Notes on iron-doped crystals: substitution energy, change in volume per atom and distance to the site's neighbours

The table lists 11 iron-doped crystals with their substitution energy, change in volume per atom and distance to the site's neighbours. All values were calculated with MACE-MPA-0 in MACE 0.3.16.

| crystal | crystal structure | defect | substitution energy (eV) | change in volume (%) | mean distance to neighbours (Å) |
|---|---|---|---|---|---|
| ScPtSb | half-Heusler | Fe-doped, cell of 24 atoms | 2.54 | -1.5 | 2.640 |
| Ga3AlAs4 | P-42m | Fe-doped, −1.2% biaxial strain in the (001) plane, cell of 32 atoms | 1.52 | -0.6 | 2.393 |
| AlGa2P3 | P3m1 | Fe-doped, cell of 24 atoms | 1.38 | -1.2 | 2.295 |
| PdPtSi | half-Heusler | Fe-doped, cell of 24 atoms | 0.97 | -1.1 | 2.394 |
| MoN | P6_3/mmc | Fe-doped, cell of 32 atoms | 0.73 | -1.1 | 2.091 |
| Al3Cu2PtIr2 | Cmm2 | Fe-doped, cell of 32 atoms | 0.65 | -0.3 | 2.680 |
| ZrNi2Si2 | I4/mmm | Fe-doped, cell of 25 atoms | 0.42 | 0.1 | 2.238 |
| Ru | hcp | Fe-doped, cell of 36 atoms | 0.30 | -0.4 | 2.683 |
| Ti3MoSi4 | Pmmm | Fe-doped, −1.5% biaxial strain in the (010) plane, cell of 32 atoms | 0.23 | -1.0 | 2.679 |
| MgB2 | P6/mmm | Fe-doped, cell of 24 atoms | 0.12 | -3.2 | 2.432 |
| GaBP2 | P-4m2 | Fe-doped, cell of 32 atoms | 0.11 | -2.9 | 2.196 |

No clear connection between the substitution energy and the change in volume per atom can be seen here. The substitution energy spans a range from 0.11 eV for Fe-doped GaBP2 to 2.54 eV for Fe-doped ScPtSb.